Calculated formation energy, mean nearest-neighbour distance and density for crystals of space group P-3m1

The table lists the formation energy, mean nearest-neighbour distance and density of 7 crystals of space group P-3m1, all calculated with PET-OMat-S in UPET.

\begin{tabular}{lrrr}
\hline
crystal & formation energy (eV/atom) & mean nearest-neighbour distance (Å) & density (g/cm³) \\
\hline
ZrTi2WN4 & -1.157 & 2.1743 & 8.4 \\
Co6AgIr & 0.156 & 2.4833 & 11.1 \\
Ti2WN3 & -1.177 & 2.1281 & 9.1 \\
VMoAs2 & -0.314 & 2.5199 & 7.8 \\
TaWN2 & -0.647 & 2.2174 & 15.5 \\
MnFe3Co2 & 0.026 & 2.4358 & 8.4 \\
Co2Pd & 0.073 & 2.4927 & 9.9 \\
\hline
\end{tabular}

Sorting the table by formation energy shows the mean nearest-neighbour distance increasing for the most part. The tendency fails for Co6AgIr relative to VMoAs2: the formation energy is higher for Co6AgIr (0.156 eV/atom, as against −0.314 eV/atom), whereas the mean nearest-neighbour distance is smaller (2.4833 Å, as against 2.5199 Å). Of the crystals in the table, Co6AgIr has the highest formation energy, at 0.156 eV/atom, and Ti2WN3 the lowest, at −1.177 eV/atom.